## Calculated maximum zone-centre phonon frequency without LO shift and elastic constant C12 across crystals of space group Pm-3m

Using MACE-MPA-0 in MACE 0.3.16, we calculated the maximum zone-centre phonon frequency without LO shift and elastic constant C12 of 14 crystals of space group Pm-3m, and the results are listed below.

```
crystal   max. phonon at Γ, no LO shift (cm⁻¹)  C12 (GPa)
LiNi3C                                  590.26      91.50
Zr3HfN4                                 451.68     140.72
CaAl6                                   438.48      19.19
Hf3InN4                                 389.62     174.28
Y3MgO                                   327.52      52.97
Ba3GeO4                                 246.89      46.30
Ca3ZnO                                  244.41      33.84
ScSn3N4                                 219.57      71.84
Ba3GeS4                                 188.44      18.45
Ba3GeO                                  160.35      22.39
La3YN                                   142.06      35.82
Ba4Se3O                                 135.70      19.12
Ba3GeSe4                                131.29      16.75
Ba3GeTe4                                107.74       4.91
```

There is a general tendency for the maximum zone-centre phonon frequency without LO shift to be higher in crystals whose elastic constant C12 is higher. Exceptions exist. Take ScSn3N4: its elastic constant C12, 71.84 GPa, is higher than that of CaAl6, 19.19 GPa. Yet its maximum zone-centre phonon frequency without LO shift, 219.57 cm⁻¹, is lower than that of CaAl6, 438.48 cm⁻¹. On average, the maximum zone-centre phonon frequency without LO shift is 161.73 cm⁻¹ for the 6 crystals that contain barium, and 350.45 cm⁻¹ for the others. In the series Ba3GeO4 246.89 cm⁻¹, Ba3GeS4 188.44 cm⁻¹, Ba3GeSe4 131.29 cm⁻¹, Ba3GeTe4 107.74 cm⁻¹, only one element changes, moving down its group, and the maximum zone-centre phonon frequency without LO shift falls at every step. Of all entries, LiNi3C has the highest maximum zone-centre phonon frequency without LO shift at 590.26 cm⁻¹, and Ba3GeTe4 has the lowest maximum zone-centre phonon frequency without LO shift at 107.74 cm⁻¹.